Listed below are the band gaps of 8 crystals that contain rubidium, as calculated with LDA in ABINIT 10.8.3. The structures used here come from an earlier relaxation with PBE. The mean atomic mass is taken from the formula of each crystal rather than from the calculations.

```
crystal     structure  band gap (eV)  mean atomic mass (u)
RbClO3            R3m           5.18                  33.8
RbAlSiO4         P6_3           4.30                  29.2
CsRbScInF6      F-43m           3.95                  49.2
Rb2ScInF6       Fm-3m           3.78                  44.5
RbAlO2         Pna2_1           3.52                  36.1
RbInSiO4         P6_3           2.63                  41.8
RbLiTa2O6        Amm2           2.43                  55.0
RbBiO2           R-3m           0.78                  81.6
```

On the whole, a larger band gap tends to come with a lower mean atomic mass. An exception: CsRbScInF6 has a band gap of 3.95 eV and RbAlO2 one of 3.52 eV, so the band gap of CsRbScInF6 is larger. Even so, the mean atomic mass of CsRbScInF6 (49.2 u) is higher than that of RbAlO2 (36.1 u). Looking at the band gap column, the values range from 0.78 eV for RbBiO2 up to 5.18 eV for RbClO3.

With LDA, calculated band gaps tend to come out smaller than measured ones.